### Results for crystals of three elements: formation energy and net spin moment per atom

Using VASP 6.6.1 and PBEsol, we obtained the formation energy and net spin moment per atom of 9 crystals of three elements, listed in the table that follows. The mean atomic mass is not produced by the calculations but is fixed by the formula.

```json
[
  {"crystal": "MnCrBi2", "structure": "Pnnm", "mean atomic mass (u)": 131.22, "formation energy (eV/atom)": 0.355, "net moment per atom (μB)": 1.5},
  {"crystal": "MnHgTe2", "structure": "Pmmm", "mean atomic mass (u)": 127.68, "formation energy (eV/atom)": 0.036, "net moment per atom (μB)": 0.0},
  {"crystal": "Fe2Ni5Pd", "structure": "I4/mmm", "mean atomic mass (u)": 63.95, "formation energy (eV/atom)": -0.044, "net moment per atom (μB)": 1.2},
  {"crystal": "Fe2CoPt", "structure": "P4/mmm", "mean atomic mass (u)": 91.43, "formation energy (eV/atom)": -0.049, "net moment per atom (μB)": 0.0},
  {"crystal": "PrMg2Al2", "structure": "P4/nmm", "mean atomic mass (u)": 48.70, "formation energy (eV/atom)": -0.078, "net moment per atom (μB)": 0.5},
  {"crystal": "FeCoPt2", "structure": "Cmmm", "mean atomic mass (u)": 126.23, "formation energy (eV/atom)": -0.137, "net moment per atom (μB)": 1.4},
  {"crystal": "RuWO5", "structure": "P4/mmm", "mean atomic mass (u)": 52.13, "formation energy (eV/atom)": -1.405, "net moment per atom (μB)": 0.2},
  {"crystal": "Ti2CrN3", "structure": "C2/c", "mean atomic mass (u)": 31.63, "formation energy (eV/atom)": -1.484, "net moment per atom (μB)": 0.3},
  {"crystal": "ScTiO3", "structure": "R3c", "mean atomic mass (u)": 28.16, "formation energy (eV/atom)": -3.289, "net moment per atom (μB)": 0.2}
]
```

The net spin moment per atom and the mean atomic mass vary largely independently of each other across the table.